Computed elastic constant C33, shear modulus, density and elastic constant C12 across crystals of space group I-4

Here we look at 10 crystals of space group I-4. Their elastic constant C33, shear modulus, density and elastic constant C12 were calculated in UPET with PET-MAD-S 1.6, and the table below shows the results.

```
crystal     C33 (GPa)  shear modulus (GPa)  density (g/cm³)  C12 (GPa)
Mg2GeSnP4          79                29.30              3.2         48
TiSi5N8           296               108.26              3.5        226
Mg2GeSnAs4         69                25.11              4.3         43
Li2AlGaTe4         42                14.24              4.3         20
YGaAg2H8           81                16.25              5.0         42
MgAg2GeTe4         50                13.30              5.4         38
BaCaW2O8          104                29.69              6.2         63
TaZn2BAs4         123                29.49              6.3         62
HfGe5N8           224                69.65              6.5        191
HfGe2SnO8         281                81.68              7.6        186
```

As a rule, though not without exceptions, the crystals whose shear modulus is higher are also those whose elastic constant C12 is higher. You can see an exception in Li2AlGaTe4 and MgAg2GeTe4: Li2AlGaTe4 has the higher shear modulus of the two, 14.24 GPa compared with 13.30 GPa, and still its elastic constant C12 (20 GPa) is lower than that of MgAg2GeTe4 (38 GPa). The shear modulus is highest for TiSi5N8, at 108.26 GPa, and lowest for MgAg2GeTe4, at 13.30 GPa.